Computed work function, mean nearest-neighbour distance, density of states near the Fermi level and surface energy across films that contain tantalum

Calculated values of work function, mean nearest-neighbour distance, density of states near the Fermi level and surface energy are given for 10 films that contain tantalum. The calculations used r2SCAN in the unnamed code.

```
crystal	crystal structure	film	work function (eV)	mean nearest-neighbour distance (Å)	DOS within 0.2 eV of the Fermi level (states/eV per atom)	surface energy (J/m²)
Ta4NbC4(001)	I4/m	4.4 Å	3.42	2.149	0.469	2.1
Ta2N(10-11)	P-31m	10.0 Å	3.62	2.093	0.567	3.1
Ta2VC3(010)	Immm	8.7 Å	3.67	2.083	0.343	1.5
Zr2TaGe2(101)	P4/mbm	9.9 Å	3.78	2.655	0.588	2.3
Ta8Pd(100)	I4/mmm	14.4 Å	3.93	2.795	0.927	3.3
Ta5W4Mo(101)	P4/mmm	12.6 Å	4.00	2.704	0.687	3.6
Ta4W(100)	I4/m	10.9 Å	4.04	2.733	0.968	3.1
TaSi2(11-20)	P6_222	4.0 Å	4.62	2.518	0.568	2.2
Ta2NbW5(100)	I4/mmm	6.8 Å	4.80	2.731	0.865	3.3
TaW(010)	Cmmm	13.9 Å	4.87	2.746	0.824	2.9
```

Values of density of states near the Fermi level range from 0.343 states/eV per atom for Ta2VC3(010) to 0.968 states/eV per atom for Ta4W(100). The density of states near the Fermi level and the mean nearest-neighbour distance broadly move together: crystals with a higher density of states near the Fermi level generally have a larger mean nearest-neighbour distance. Ta2N(10-11) and Ta4NbC4(001) run against this: Ta2N(10-11) has the higher density of states near the Fermi level (0.567 states/eV per atom against 0.469 states/eV per atom), yet its mean nearest-neighbour distance is smaller, 2.093 Å against 2.149 Å. Crystals that contain tungsten (4 in the table) average 0.836 states/eV per atom in density of states near the Fermi level, and the rest 0.577 states/eV per atom. With density of states near the Fermi level values of 0.567 states/eV per atom and 0.568 states/eV per atom, Ta2N(10-11) and TaSi2(11-20) are nearly matched, while their mean nearest-neighbour distance values of 2.093 Å and 2.518 Å are not.